# Table of formation energy and density for crystals of two elements

Listed below are 12 crystals of two elements with their formation energy and density. These are calculated values, obtained with PET-OMAD-S in UPET. The column for mean atomic mass requires no calculation, since it follows from the formula.

```
crystal,mean atomic mass (u),formation energy (eV/atom),density (g/cm³)
TaW (P3m1),182,0.35,17.7
HfPt (Cmcm),187,-1.12,17.0
Ta3Ag (P2/m),163,0.23,15.5
V4W3 (I4/mmm),108,-0.06,12.7
TiTa (WC type),114,0.11,10.9
TiRu (CsCl type),74,-0.75,8.8
Nb3Ge (Pm-3n),88,-0.34,8.8
InSi (rock salt),71,0.38,5.5
NbP (P6_3/mmc),62,-0.60,5.5
MoSi2 (fluorite),51,0.22,5.2
Nb3Al8 (C2/m),45,-0.36,4.7
Li4Au (R-3m),45,-0.15,4.3
```

At 0.38 eV/atom, the formation energy of InSi is the highest in the table. That of HfPt, at -1.12 eV/atom, is the lowest. Across these crystals, the density and the formation energy vary without any clear relation to each other. Taking separately the 3 crystals that contain tantalum, I find a mean formation energy of 0.23 eV/atom, compared with -0.31 eV/atom for the other crystals.